## Crystals that contain indium: band gap and effective electron mass

The following 8 crystals that contain indium are listed with their band gap and effective electron mass, as calculated in GPAW with revPBE. The crystal structures were relaxed beforehand with PBE. Mean atomic mass is fixed by the formula and is not a calculated quantity.

```
crystal              band gap (eV)  mean atomic mass (u)  electron mass (mₑ)
AlInN2O8 (C2)                3.180                  24.8                 0.7
AlInCu2O4 (Pnnm)             0.943                  41.6                 0.5
Al2GaInCu4O8 (P2/m)          1.064                  38.8                 0.5
ScInCu2O4 (P-3m1)            0.591                  43.9                 0.5
ScIn3O6 (R3)                 2.082                  48.5                 0.3
GaIn3O6 (R3)                 1.213                  51.0                 0.2
Al2In3P5 (Imm2)              1.269                  55.3                 0.1
Ga2In3P5 (Imm2)              0.801                  63.9                 0.1
```

Crystals with a higher mean atomic mass mostly have a smaller effective electron mass. The 3 crystals that contain copper have a mean effective electron mass of 0.5 mₑ, the others one of 0.3 mₑ.